# Calculated densities of states near the Fermi level for crystals of three elements

Below are the densities of states near the Fermi level of 11 crystals of three elements. The calculations used PBE+D2 as implemented in Quantum ESPRESSO. These calculations start from structures relaxed with PBE+D3(BJ). Mean atomic masses need no calculation of the kind above. They are read off the chemical formula.

| crystal | structure | mean atomic mass (u) | DOS within 0.2 eV of the Fermi level (states/eV per atom) |
|---|---|---|---|
| VAsCl | P3m1 | 54 | 0.664 |
| NbSbCl | R3m | 83 | 0.511 |
| CdSiN2 | P-6m2 | 42 | 0.478 |
| PdTeSe | P3m1 | 104 | 0.462 |
| CuSnO2 | P4mm | 54 | 0.414 |
| AlPN2 | P-6m2 | 21 | 0.384 |
| NbGaSe4 | P2/m | 80 | 0.345 |
| In3Sb2N | Immm | 100 | 0.336 |
| Zr2Te3Se | P3m1 | 107 | 0.301 |
| ScB3N4 | P-6m2 | 17 | 0.134 |
| Sc2Te2Se | R-3m | 85 | 0.114 |

The density of states near the Fermi level ranges from 0.114 states/eV per atom for Sc2Te2Se to 0.664 states/eV per atom for VAsCl. Knowing the mean atomic mass of a crystal in this table tells little about its density of states near the Fermi level.